This section reports the work function and mean nearest-neighbour distance of 12 films that contain iridium. The values were calculated with GPAW, using PBEsol.

```
crystal          crystal structure                     film  work function (eV)  mean nearest-neighbour distance (Å)
Zr2Ir(101)                  I4/mcm                    4.3 Å                3.68                                 2.57
Al2Ir3Si4(111)                   –  10 Å, Al at the surface                4.08                                 2.41
LiIr3(100)                    Imm2                    5.3 Å                4.49                                 2.52
Al5Cu3Ir(010)                 Imm2                   13.0 Å                4.55                                 2.49
Ti2NiIrSi2(100)             Pmn2_1                    3.7 Å                4.58                                 2.40
IrMo(11-20)                WC type                    9.6 Å                4.59                                 2.62
NiIrSi4(11-20)                R-3m                    3.9 Å                4.78                                 2.30
PtIrSi2(100)                Pmn2_1                    7.1 Å                4.95                                 2.35
AlIr(110)                CsCl type                    4.2 Å                5.07                                 2.58
Mn3Ir(0001)                      –   8 Å, Mn at the surface                5.13                                 2.36
PtIr(010)                     Pmmn                    9.6 Å                5.70                                 2.66
Ir2SiO6(001)                     –  10 Å, Si at the surface                6.71                                 1.80
```

For the crystals listed here, the work function and the mean nearest-neighbour distance appear to be unrelated. The work functions range from 3.68 eV for Zr2Ir(101) to 6.71 eV for Ir2SiO6(001).